We used GPAW 26.7.0 with r2SCAN to calculate the effective hole mass and minimum direct gap of 9 crystals that contain strontium. The table shows what came out. The structures we used were relaxed beforehand with a different method, PBEsol.

```json
[
  {"crystal": "SrF2 (fluorite)", "hole mass (mₑ)": 2.245, "minimum direct gap (eV)": 7.763},
  {"crystal": "SrClF (P4/nmm)", "hole mass (mₑ)": 1.565, "minimum direct gap (eV)": 6.488},
  {"crystal": "Sr2HfTiO6 (P4/m)", "hole mass (mₑ)": 1.271, "minimum direct gap (eV)": 3.202},
  {"crystal": "Sr2ZrHfO6 (P4/m)", "hole mass (mₑ)": 1.267, "minimum direct gap (eV)": 4.224},
  {"crystal": "Sr2HfSnO6 (P4/m)", "hole mass (mₑ)": 1.166, "minimum direct gap (eV)": 4.787},
  {"crystal": "SrLi4Se2Cl2 (P4/mmm)", "hole mass (mₑ)": 1.115, "minimum direct gap (eV)": 3.413},
  {"crystal": "SrLi4Se2Br2 (P4/mmm)", "hole mass (mₑ)": 0.899, "minimum direct gap (eV)": 3.100},
  {"crystal": "CsSr2AsCl2 (P-6m2)", "hole mass (mₑ)": 0.898, "minimum direct gap (eV)": 0.754},
  {"crystal": "SrZn2P2 (P-3m1)", "hole mass (mₑ)": 0.239, "minimum direct gap (eV)": 1.341}
]
```

When we compare the minimum direct gap with the effective hole mass, we see that a larger minimum direct gap usually comes with a larger effective hole mass. Sr2HfSnO6 and Sr2HfTiO6 depart from this pattern. The minimum direct gap is larger for Sr2HfSnO6 (4.787 eV) than for Sr2HfTiO6 (3.202 eV), yet the effective hole mass of Sr2HfSnO6, at 1.166 mₑ, is smaller than the 1.271 mₑ found for Sr2HfTiO6. The minimum direct gap ranges from 0.754 eV for CsSr2AsCl2 up to 7.763 eV for SrF2.